## Degree of spin polarisation near the Fermi level and basal-plane Drude plasma energy of crystals that contain nickel

Calculations with PBE, run in VASP, gave the degree of spin polarisation near the Fermi level and basal-plane Drude plasma energy of 6 crystals that contain nickel, which are listed in the table.

```
crystal            degree of spin polarisation (%)  basal-plane Drude plasma energy (eV)
CoNi2Pd (I4/mmm)                              75.8                                 6.122
CoNi2Cu2 (I4/mmm)                             72.1                                 5.565
Co2NiIr (R-3m)                                44.9                                 6.499
CoNiRu2 (P3m1)                                23.1                                 5.767
NiRhRu (P3m1)                                  7.3                                 7.248
NiIrRu (P3m1)                                  5.9                                 7.421
```

Crystals with a higher basal-plane Drude plasma energy mostly had a lower degree of spin polarisation near the Fermi level. The tendency did not hold for CoNi2Pd and CoNi2Cu2. Although the basal-plane Drude plasma energy of CoNi2Pd was higher (6.122 eV, compared with 5.565 eV), its degree of spin polarisation near the Fermi level came out higher (75.8 %, compared with 72.1 %). Among the crystals in the table, 3 contain ruthenium. Their mean degree of spin polarisation near the Fermi level came to 12.1 %, while the remaining crystals averaged 64.3 %.